Titanium-doped crystals: distance to the site's neighbours and substitution energy

For 13 titanium-doped crystals we calculated the distance to the site's neighbours and substitution energy with PET-OMat-S, running UPET, and the results are summarised below.

```
crystal   crystal structure                                                                defect  mean distance to neighbours (Å)  substitution energy (eV)
ScAlMgO4                R3m  Ti-doped, +0.5% biaxial strain in the (0001) plane, cell of 28 atoms                             1.96                     0.711
ZrHfMo4               F-43m                                            Ti-doped, cell of 24 atoms                             3.16                     0.559
YSc2N3                P-3m1                                            Ti-doped, cell of 24 atoms                             2.21                     0.445
Zr2HfN3                Pmmn                                            Ti-doped, cell of 24 atoms                             2.25                     0.311
TaNbAl6              P4/mmm                                            Ti-doped, cell of 32 atoms                             2.82                     0.089
Cr                      bcc                                            Ti-doped, cell of 32 atoms                             2.52                     0.004
ZrFe2              I4_1/amd   Ti-doped, −1.5% biaxial strain in the (001) plane, cell of 24 atoms                             2.88                    -0.078
NbCo2           cubic Laves                                            Ti-doped, cell of 24 atoms                             2.80                    -0.510
Nb3S4                P6_3/m                                            Ti-doped, cell of 28 atoms                             2.62                    -0.677
W2B                  I4/mcm     Ti-doped, −2% biaxial strain in the (001) plane, cell of 24 atoms                             2.75                    -1.062
TaMoN2                P-6m2                                            Ti-doped, cell of 36 atoms                             2.21                    -1.420
MnB2                 P6/mmm                                            Ti-doped, cell of 24 atoms                             2.31                    -1.872
InBP2                   R3m                                            Ti-doped, cell of 28 atoms                             2.35                    -2.447
```

The substitution energy and the distance to the site's neighbours do not appear to be related here in any clear way. Of the crystals listed, 3 contain boron. Their mean substitution energy is -1.794 eV, compared with -0.057 eV for the rest.

The energies are for neutral defects, taking the pure elements as the source and sink of atoms.